## Table of Poisson's ratio, bulk modulus and mean nearest-neighbour distance for crystals that contain tungsten

For 13 crystals that contain tungsten, PET-OMat-S calculations in UPET yield the Poisson's ratio, bulk modulus and mean nearest-neighbour distance shown in the table.

| crystal | structure | Poisson's ratio | bulk modulus (GPa) | mean nearest-neighbour distance (Å) |
|---|---|---|---|---|
| WMoSi4 | P2_1/m | 0.194 | 209 | 2.6051 |
| NiIrW2 | Pmmm | 0.321 | 282 | 2.6623 |
| W4Mo3N7 | P3m1 | 0.335 | 352 | 2.1785 |
| Hf5WMo2N8 | Pm | 0.230 | 289 | 2.2228 |
| HfNb2WN4 | P2/m | 0.369 | 288 | 2.2061 |
| Nb5Cr4W | P4/mmm | 0.404 | 204 | 2.7051 |
| TaW3CN3 | P3m1 | 0.297 | 354 | 2.1832 |
| WP | WC type | 0.241 | 231 | 2.4657 |
| TiNi3Ru3W | Pmm2 | 0.291 | 239 | 2.6136 |
| TiWSi2Ge2 | Amm2 | 0.219 | 148 | 2.6700 |
| NbW3CN3 | P3m1 | 0.294 | 344 | 2.1851 |
| W5Mo3N8 | C2/m | 0.270 | 378 | 2.1736 |
| MnWSi2 | Amm2 | 0.332 | 199 | 2.3971 |

In general, where the mean nearest-neighbour distance is larger, the bulk modulus is lower. One exception is NiIrW2 compared with MnWSi2. Its mean nearest-neighbour distance is larger (2.6623 Å against 2.3971 Å), while its bulk modulus is higher (282 GPa against 199 GPa). At 378 GPa, the bulk modulus of W5Mo3N8 is the highest in the set. TiWSi2Ge2 has the lowest, 148 GPa.